Below are 10 films with (001) faces that contain selenium. The band gap and electron affinity in the table come from HSE06@PBE calculations run in GPAW. These runs start from structures that had already been relaxed with r2SCAN.

```
crystal        crystal structure    film  band gap (eV)  electron affinity (eV)
RbBSe3(001)               P2_1/c  11.9 Å           2.55                   2.754
MgSe(001)              rock salt  13.6 Å           2.71                   3.135
HfSe2(001)                P2_1/c  13.2 Å           1.81                   3.985
PbSe(001)              rock salt  12.4 Å           1.43                   3.332
Pb3TeSe2(001)               Immm  19.8 Å           0.64                   4.015
RuSe2(001)                  Pa-3  12.0 Å           1.37                   4.237
CaSe(001)              rock salt   8.8 Å           3.44                   1.904
Pb2TeSe(001)                C2/m   7.3 Å           0.67                   3.742
KHgSe(001)                  C2/m  14.5 Å           1.39                   2.265
Cs2Se(001)                  Pnma  10.7 Å           2.31                   1.063
```

Cs2Se(001) sits at the low end with an electron affinity of 1.063 eV, and RuSe2(001) at the high end with 4.237 eV. There is a tendency for the electron affinity to be smaller where the band gap is larger. MgSe(001) has a larger band gap than KHgSe(001) (2.71 eV vs. 1.39 eV), yet the electron affinity of MgSe(001) is larger: 3.135 eV vs. 2.265 eV. A close match in band gap does not mean a close electron affinity. RuSe2(001) and KHgSe(001) have 1.37 eV and 1.39 eV, but 4.237 eV and 2.265 eV.